### How crystals of the CdI2 type compare in maximum zone-centre phonon frequency without LO shift, band gap, Poisson's ratio and minimum optical phonon frequency

This table gathers 6 crystals of the CdI2 type and gives the maximum zone-centre phonon frequency without LO shift, band gap, Poisson's ratio and minimum optical phonon frequency of each, as r2SCAN+D3(BJ) predicts them in GPAW.

```
crystal  max. phonon at Γ, no LO shift (cm⁻¹)  band gap (eV)  Poisson's ratio  min. optical phonon at Γ (cm⁻¹)
PtS2                                    344.7           0.71             0.20                           304.51
MgCl2                                   353.2           6.42             0.25                           165.27
ZrTe2                                   218.3           0.00             0.20                           104.47
HfTe2                                   183.0           0.00             0.19                            94.29
PtSe2                                   226.9           0.00             0.23                           172.75
ZrS2                                    329.1           1.16             0.22                           162.98
```

- Between HfTe2, at 0.19, and MgCl2, at 0.25, lie the Poisson's ratios of all the other crystals.
- Where the Poisson's ratio is higher, the maximum zone-centre phonon frequency without LO shift tends to be higher too.
- With a Poisson's ratio of 0.23, PtSe2 outranks PtS2 at 0.20. Its maximum zone-centre phonon frequency without LO shift, however, comes out lower: 226.9 cm⁻¹ for PtSe2 against 344.7 cm⁻¹ for PtS2.